## Computed maximum atomic spin moment and density of states near the Fermi level for sheets that contain vanadium

The table below lists the maximum atomic spin moment and density of states near the Fermi level of 6 sheets that contain vanadium, which I calculated with LDA in GPAW.

```
crystal   max. spin moment of an atom (μB)  DOS within 0.2 eV of the Fermi level (states/eV per atom)
VS2                                    0.0                                                       0.77
NbVSe4                                 0.2                                                       0.95
HfVSeS3                                0.3                                                       0.60
VTeSe                                  0.6                                                       0.69
ZrVP2Cl2                               0.7                                                       0.71
VPtSn2S8                               0.8                                                       0.29
```

The density of states near the Fermi level ranges from 0.29 states/eV per atom for VPtSn2S8 to 0.95 states/eV per atom for NbVSe4. Crystals with a higher density of states near the Fermi level tend to have a smaller maximum atomic spin moment, although the trend is not without exceptions. The tendency does not hold for ZrVP2Cl2 and HfVSeS3. The density of states near the Fermi level of ZrVP2Cl2 is higher (0.71 states/eV per atom, against 0.60 states/eV per atom for HfVSeS3). Its maximum atomic spin moment is larger (0.7 μB, against 0.3 μB). I find a mean density of states near the Fermi level of 0.55 states/eV per atom for the 3 crystals that contain sulfur, and 0.78 states/eV per atom for the rest.